## Volume per atom and density of crystals that contain iridium

For 12 crystals that contain iridium we calculated volume per atom and density with PBE, using the unnamed code, and collected the results in the table. The column for mean atomic mass is taken from the formula, not from the calculations.

| crystal | volume per atom (Å³) | density (g/cm³) | mean atomic mass (u) |
|---|---|---|---|
| Lu2Ir2O7 (Fd-3m) | 11.9 | 10.8 | 76.9 |
| Ir2O (P6/mmm) | 13.5 | 16.4 | 133.5 |
| IrRu2 (CdI2 type) | 14.1 | 15.5 | 131.5 |
| IrRu2 (cubic Laves) | 14.8 | 14.8 | 131.5 |
| AlIr (rock salt) | 16.1 | 11.3 | 109.6 |
| Ag2Ir (R-3m) | 16.3 | 13.8 | 136.0 |
| PtIr2 (fluorite) | 17.6 | 18.2 | 193.2 |
| Al3Ir2 (Fmmm) | 20.3 | 7.6 | 93.1 |
| IrSi4Ge2 (P-3m1) | 20.4 | 5.2 | 64.3 |
| Na4CdIr (F-43m) | 21.2 | 5.2 | 66.1 |
| Cs2Ir2B3Bi2 (P-3m1) | 34.3 | 5.9 | 122.3 |
| Rb2Ir (P4/mmm) | 38.4 | 5.2 | 121.1 |

No crystal here exceeds the volume per atom of Rb2Ir, which is 38.4 Å³, and none falls below that of Lu2Ir2O7, which is 11.9 Å³. The density and the volume per atom tend to move in opposite directions: a higher density usually comes with a smaller volume per atom. An exception appears with PtIr2 (density 18.2 g/cm³, volume per atom 17.6 Å³) and Lu2Ir2O7 (density 10.8 g/cm³, volume per atom 11.9 Å³): the crystal with the higher density, PtIr2, has the larger volume per atom. For PtIr2 the mean atomic mass is 193.2 u, and for Lu2Ir2O7 it is 76.9 u. This is why PtIr2 ends up denser, even with the larger volume per atom.